For 15 point defects in crystals that contain iron, the distance to the site's neighbours and change in volume per atom were calculated with EAM, using LAMMPS 22 Jul 2025, and are listed below.

| crystal | crystal structure | defect | mean distance to neighbours (Å) | change in volume (%) |
|---|---|---|---|---|
| Fe2NiPt | P4/mmm | 25% Co | 2.554 | 0.31 |
| Fe8CoNi7 | P2/m | 7.14% Cu | 2.538 | 0.37 |
| FeNi6Pt | P4/mmm | 8.33% Au | 2.597 | 3.71 |
| Fe3Ni2 | P4/mmm | 12.5% Pt | 2.553 | 0.56 |
| Fe2Co3Ni3 | P-4m2 | Al-doped, cell of 32 atoms | 2.563 | 1.25 |
| FeNi5Pt2 | P4/mmm | 5% Pd | 2.597 | 1.40 |
| FeCo | CsCl type | Pb-doped, cell of 32 atoms | 2.649 | 4.21 |
| Fe5Co2Ni3 | P2/m | 20% Pt | 2.545 | 0.66 |
| Fe3Co4Ni5 | Pmm2 | 25% Au | 2.593 | 4.09 |
| FeNi2Pt | Cmmm | 6.25% Pd | 2.593 | 1.56 |
| Fe2CoNi | P4/mmm | 25% Au | 2.584 | 3.01 |
| Fe3Co | Pmma | 25% Ni | 2.469 | 0.25 |
| FeCo2 | P-3m1 | 11.1% Pt | 2.539 | 0.48 |
| Fe2Ni9Pt | P4/mmm | 11.1% Cu | 2.527 | 0.80 |
| FeNi | P4mm | 6.25% Al | 2.568 | 1.14 |

Across the table, the distance to the site's neighbours mostly increases with the change in volume per atom. Fe2Ni9Pt with 11.1% Cu and Fe2NiPt with 25% Co depart from this tendency. The change in volume per atom of Fe2Ni9Pt with 11.1% Cu is larger (0.80 % against 0.31 %), but its distance to the site's neighbours is smaller (2.527 Å against 2.554 Å). Of all entries, Pb-doped FeCo has the largest distance to the site's neighbours (2.649 Å) and Fe3Co with 25% Ni the smallest distance to the site's neighbours (2.469 Å).